The table lists the volume per atom and effective hole mass of 11 crystals of space group R3 that contain oxygen. All values were calculated with r2SCAN in VASP.

| crystal | volume per atom (Å³) | hole mass (mₑ) |
|---|---|---|
| Li7TaO6 | 9.1 | 1.203 |
| MgHfCdGeO6 | 11.0 | 2.007 |
| ScGaIn2O6 | 11.8 | 1.657 |
| ScAlSnPbO6 | 12.1 | 1.879 |
| MgCdSn2O6 | 12.1 | 2.211 |
| ZnSn2PbO6 | 12.6 | 1.807 |
| LuScO3 | 12.7 | 1.381 |
| LaLu2AlO6 | 13.1 | 2.553 |
| Nb2PbO6 | 13.9 | 2.077 |
| Lu2YScO6 | 14.3 | 1.257 |
| LaLuYScO6 | 15.9 | 1.379 |

The largest value of the effective hole mass is 2.553 mₑ, for LaLu2AlO6. The smallest is 1.203 mₑ, for Li7TaO6. The effective hole mass varies without a clear pattern as the volume per atom changes. Split the table into the 5 crystals that contain scandium and the rest. The mean effective hole mass is 1.511 mₑ for the first group and 1.976 mₑ for the second.